For 8 crystals that contain yttrium, the table gives the Poisson's ratio, bulk modulus and entropy at 298 K as obtained from PET-OMAD-S calculations carried out with UPET 0.3.1.

| crystal | structure | Poisson's ratio | bulk modulus (GPa) | entropy at 298 K (J/(K·mol of atoms)) |
|---|---|---|---|---|
| LaY3Se4 | Pm-3m | 0.36 | 82.34 | 38 |
| Y4Se3S | Pm-3m | 0.34 | 83.45 | 35 |
| YAg | CsCl type | 0.32 | 67.75 | 46 |
| YS | rock salt | 0.31 | 96.22 | 29 |
| YTaO4 | P2/c | 0.29 | 148.15 | 19 |
| Y4Bi3As | Pm-3m | 0.26 | 63.22 | 43 |
| Y4Sb3P | Pm-3m | 0.25 | 64.70 | 38 |
| YCo2Si2 | I4/mmm | 0.23 | 148.61 | 23 |

The highest bulk modulus in the table belongs to YCo2Si2 (148.61 GPa), the lowest to Y4Bi3As (63.22 GPa). On the whole, the entropy at 298 K is lower where the bulk modulus is higher. YAg and Y4Bi3As go against this trend. YAg has the higher bulk modulus of the two (67.75 GPa against 63.22 GPa), yet its entropy at 298 K, 46 J/(K·mol of atoms), is higher than that of Y4Bi3As, 43 J/(K·mol of atoms).